Crystals that contain manganese, calculated band gap and maximum atomic spin moment

The following band gap and maximum atomic spin moment values were obtained from GPAW calculations with WC. The set comprised 12 crystals that contain manganese. The crystal structures had been relaxed with r2SCAN beforehand. The mean atomic mass column was taken from the formula, not from the calculations.

```json
[
  {"crystal": "Cs2MnTe2", "structure": "Ibam", "band gap (eV)": 1.0, "max. spin moment of an atom (μB)": 4.13, "mean atomic mass (u)": 115},
  {"crystal": "Cs2MnSe2", "structure": "Ibam", "band gap (eV)": 1.2, "max. spin moment of an atom (μB)": 4.13, "mean atomic mass (u)": 96},
  {"crystal": "MnRhSb", "structure": "half-Heusler", "band gap (eV)": 0.0, "max. spin moment of an atom (μB)": 3.47, "mean atomic mass (u)": 93},
  {"crystal": "MnRhAs", "structure": "P-62m", "band gap (eV)": 0.0, "max. spin moment of an atom (μB)": 3.33, "mean atomic mass (u)": 78},
  {"crystal": "Cs2MnS2", "structure": "Ibam", "band gap (eV)": 1.1, "max. spin moment of an atom (μB)": 4.11, "mean atomic mass (u)": 77},
  {"crystal": "MnCu3Se2S2", "structure": "Cmm2", "band gap (eV)": 0.0, "max. spin moment of an atom (μB)": 2.14, "mean atomic mass (u)": 58},
  {"crystal": "MnFeCo2Ni4", "structure": "Pmm2", "band gap (eV)": 0.0, "max. spin moment of an atom (μB)": 3.02, "mean atomic mass (u)": 58},
  {"crystal": "Mn5SiB2", "structure": "I4/mcm", "band gap (eV)": 0.0, "max. spin moment of an atom (μB)": 1.67, "mean atomic mass (u)": 41},
  {"crystal": "MnCuO2", "structure": "P-1", "band gap (eV)": 0.7, "max. spin moment of an atom (μB)": 3.45, "mean atomic mass (u)": 38},
  {"crystal": "MnGeO3", "structure": "R-3", "band gap (eV)": 1.1, "max. spin moment of an atom (μB)": 4.29, "mean atomic mass (u)": 35},
  {"crystal": "Mn2AlB2", "structure": "Cmmm", "band gap (eV)": 0.0, "max. spin moment of an atom (μB)": 0.33, "mean atomic mass (u)": 32},
  {"crystal": "MnHO2", "structure": "P2_1/c", "band gap (eV)": 0.8, "max. spin moment of an atom (μB)": 3.43, "mean atomic mass (u)": 22}
]
```

Of all entries, MnGeO3 had the largest maximum atomic spin moment (4.29 μB) and Mn2AlB2 the smallest (0.33 μB). In most cases, the crystals with the larger maximum atomic spin moment also showed the larger band gap. MnRhSb and MnHO2 went against this trend. MnRhSb had the larger maximum atomic spin moment of the two (3.47 μB against 3.43 μB), yet its band gap was smaller: 0.0 eV against 0.8 eV. A pair with almost equal maximum atomic spin moment but distinct band gap was MnRhSb and MnCuO2: 3.47 μB and 3.45 μB, against 0.0 eV and 0.7 eV. A mean maximum atomic spin moment of 4.12 μB was found for the 3 crystals that contain caesium, compared with 2.79 μB for the remainder.